**Results for crystals of space group P3m1 that contain phosphorus: band gap and mean nearest-neighbour distance**

For 14 crystals of space group P3m1 that contain phosphorus, the band gap and mean nearest-neighbour distance were calculated in SIESTA at the LDA level and are listed in the table.

```
crystal,band gap (eV),mean nearest-neighbour distance (Å)
GaB2P3,0.000,2.04
GePbP2,0.000,2.42
Ga3SbAsP,0.000,2.43
In3SbAsP,0.000,2.61
Bi8PSe3,0.000,3.01
In4Sb2AsP,0.000,2.66
AlGa3SbP3,0.000,2.39
Ga4AsPN2,0.000,2.10
Zn2PCl,0.000,2.31
In3SbP2,0.000,2.57
GaB2SbP2,0.188,2.11
AlB2SbP2,0.304,2.12
Al6Sb3As2P,0.442,2.50
Al2InP3,1.141,2.38
```

- The largest mean nearest-neighbour distance in the table belongs to Bi8PSe3 (3.01 Å), the smallest to GaB2P3 (2.04 Å).
- No clear trend connects the mean nearest-neighbour distance with the band gap here.
- Similar mean nearest-neighbour distances do not imply similar band gaps: AlGa3SbP3 and Al2InP3 have mean nearest-neighbour distances of 2.39 Å and 2.38 Å but band gaps of 0.000 eV and 1.141 eV.